**Films with (100) faces: calculated band gap, ionisation energy and surface energy**

Using Quantum ESPRESSO with PBEsol, the band gap, ionisation energy and surface energy were calculated for 7 films with (100) faces, and the table below presents them side by side.

```
crystal          crystal structure    film  band gap (eV)  ionisation energy (eV)  surface energy (J/m²)
YCrO3(100)                    Pnma   5.5 Å          0.395                   3.801                  1.558
Ga5As2P3(100)                   C2   8.7 Å          0.902                   4.918                  1.115
Al5As4P(100)                  Imm2   4.0 Å          1.942                   5.724                  0.696
Mg3Zn2HgO6(100)                 C2  14.7 Å          1.181                   5.916                  1.116
GaB2N3(100)                   Imm2   6.8 Å          2.031                   5.775                  1.796
GeO2(100)                 P4_2/mnm   6.6 Å          2.313                   8.481                  1.059
ScNbO4(100)                 Pmn2_1   8.5 Å          2.515                   5.828                  1.165
```

On the whole, the ionisation energy and the band gap rise together: where the ionisation energy is higher, the band gap is mostly larger too, with some exceptions. Compare Mg3Zn2HgO6(100) with GaB2N3(100): Mg3Zn2HgO6(100) has the higher ionisation energy, 5.916 eV against 5.775 eV, while its band gap of 1.181 eV is smaller than the 2.031 eV of GaB2N3(100).

Although Mg3Zn2HgO6(100) and ScNbO4(100) hardly differ in ionisation energy (5.916 eV and 5.828 eV), they are clearly apart in band gap, the values being 1.181 eV for Mg3Zn2HgO6(100) and 2.515 eV for ScNbO4(100). ScNbO4(100) stands out with a band gap of 2.515 eV, the largest in the table, while the band gap of YCrO3(100), at 0.395 eV, is the smallest.